### Computed minimum direct gaps for a set of crystals that contain niobium

Calculations with LDA in GPAW give the minimum direct gaps of the 9 crystals that contain niobium listed below. All calculations start from structures that had been relaxed with PBE. Mean atomic masses are given by the formula of each crystal and are not results of the calculations.

```
crystal    structure  mean atomic mass (u)  minimum direct gap (eV)
Ta3NbO10        Pmm2                 56.84                      2.4
LuNbO4          Cmmm                 55.31                      2.2
YNbO4           Imm2                 40.97                      3.9
ScNbO4          Cmmm                 33.64                      2.1
TaNbO5          Pmm2                 50.55                      2.5
Nb2S5           Pbam                 49.44                      0.3
Sr2NbAlO6     P4/mmm                 39.11                      1.1
Li2TaNbO6         R3                 38.37                      3.5
Li2TaNbO6       P4/m                 38.37                      2.3
```

Of all entries, YNbO4 shows the largest minimum direct gap and Nb2S5 the smallest minimum direct gap. The minimum direct gap does not follow the mean atomic mass in any clear way within this set. Sr2NbAlO6 and Li2TaNbO6 (R3) have nearly the same mean atomic mass, 39.11 u and 38.37 u, but clearly different minimum direct gaps: 1.1 eV and 3.5 eV. Not all of these crystals are necessarily accessible. Calculations like these cannot decide that, and some structures exist only on paper.